**Table of electron affinity, minimum direct gap and ionisation energy for films that contain hafnium**

Listed here are 13 films that contain hafnium with their electron affinity, minimum direct gap and ionisation energy. The values were calculated with r2SCAN, using VASP 6.6.1. Before these calculations, the structures were relaxed with PBEsol.

```
crystal          crystal structure                     film  electron affinity (eV)  minimum direct gap (eV)  ionisation energy (eV)
SrHfO3(100)                 I4/mcm                    5.7 Å                     1.3                    4.383                    5.55
HfO2(001)                   rutile                    8.0 Å                     1.6                    3.844                    5.45
Zr3Hf2O10(001)                   –   8 Å, Hf at the surface                     1.8                    3.798                    5.57
HfSiO4(110)               I4_1/amd                    9.3 Å                     3.2                    5.080                    8.26
Hf2WO6(010)                      –    8 Å, W at the surface                     3.7                    2.035                    5.77
HfTeO(11-20)                  P3m1                    3.5 Å                     3.7                    2.434                    6.18
HfTiO4(010)               P2_12_12                   10.1 Å                     3.8                    3.242                    7.08
Hf2Ti2SeO7(100)                  –   8 Å, Se at the surface                     4.3                    2.996                    7.34
ZrHfSeO3(010)                    –  10 Å, Se at the surface                     4.5                    2.516                    6.77
ZrHfSO3(010)                     –   10 Å, S at the surface                     4.6                    2.744                    7.27
MgHfTiO5(100)                 C2/m                   10.0 Å                     4.7                    2.967                    7.63
HfPtSn2Te8(110)                  –  11 Å, Hf at the surface                     4.7                    0.411                    5.05
HfSnS4(110)                   Imma                   10.2 Å                     5.1                    1.413                    6.46
```

- Of the crystals listed, HfSnS4(110) has the largest electron affinity, at 5.1 eV, and SrHfO3(100) the smallest, at 1.3 eV.
- A larger electron affinity generally goes with a smaller minimum direct gap in this table, with some exceptions.
- One exception is MgHfTiO5(100): its electron affinity of 4.7 eV is larger than the 3.7 eV of Hf2WO6(010), but its minimum direct gap, 2.967 eV, is larger than that of Hf2WO6(010), 2.035 eV.
- A further exception is found in Hf2Ti2SeO7(100) and HfTeO(11-20). Although the electron affinity of Hf2Ti2SeO7(100) is larger, at 4.3 eV compared with 3.7 eV, its minimum direct gap (2.996 eV) is larger than that of HfTeO(11-20) (2.434 eV).